## Elastic constant C11 and elastic constant C44 in a set of crystals of space group R-3m

This table gathers calculated elastic constant C11 and elastic constant C44 for 14 crystals of space group R-3m. The calculations were done in UPET with PET-OMAD-S.

```
crystal     C11 (GPa)  C44 (GPa)
Ni3Pb2S2         90.4      33.95
BaPb3Se2S2       80.0      40.30
RbLuTe2          46.0      20.40
MgAg            106.8      24.40
Sc4InN5         395.7     110.10
CuAg3Ru4        339.6      66.00
BaHgO2           61.0       7.05
Al2Cu5Pt        247.7      29.75
Sb4C3           144.9      20.78
Sr2TlCdHg4       53.6       7.18
ZrTiN2          411.9     177.51
In2SbP           98.2      31.71
GaAuTe2         112.5      45.94
ZrSn3Se8         67.6      19.40
```

- As a rule of thumb for this table, the elastic constant C11 is higher in crystals whose elastic constant C44 is higher.
- The tendency does not hold everywhere. Compare BaPb3Se2S2 and Sb4C3: the elastic constant C44 is 40.30 GPa for BaPb3Se2S2 and 20.78 GPa for Sb4C3, while the elastic constant C11 is 80.0 GPa for BaPb3Se2S2 and 144.9 GPa for Sb4C3, so the elastic constant C11 of BaPb3Se2S2 is lower.
- Of the crystals in the table, ZrTiN2 has the highest elastic constant C44, at 177.51 GPa, and BaHgO2 has the lowest elastic constant C44, at 7.05 GPa.